The volume per atom, density, Fermi velocity and density of states near the Fermi level of crystals that contain molybdenum

Below are 6 crystals that contain molybdenum with their volume per atom, density, Fermi velocity and density of states near the Fermi level. Every value comes from an r2SCAN calculation in GPAW 26.7.0.

```
crystal    structure  volume per atom (Å³)  density (g/cm³)  mean Fermi velocity (×10⁵ m/s)  DOS within 0.2 eV of the Fermi level (states/eV per atom)
NbWMo           P3m1                 16.43            12.56                            8.00                                                      0.466
NbMo3           Cmmm                 16.19             9.77                            7.25                                                      0.475
MoSiN2        P4/mmm                  9.89             6.38                            5.89                                                      0.564
AlWMo2          P2/m                 15.53            10.77                            4.35                                                      0.637
MoGe2         I4/mmm                 15.01             8.90                            4.16                                                      0.154
MoC      zinc blende                 12.70             7.06                            3.80                                                      0.606
```

Of all entries, NbWMo shows the largest volume per atom and MoSiN2 the smallest volume per atom. Crystals with a higher density mostly have a larger volume per atom as well. The tendency does not hold for AlWMo2 and NbMo3. The density of AlWMo2 is higher (10.77 g/cm³ against 9.77 g/cm³), but its volume per atom is smaller (15.53 Å³ against 16.19 Å³). Mean atomic mass in u, divided by volume per atom in Å³, times 1.6605, gives the density in g/cm³.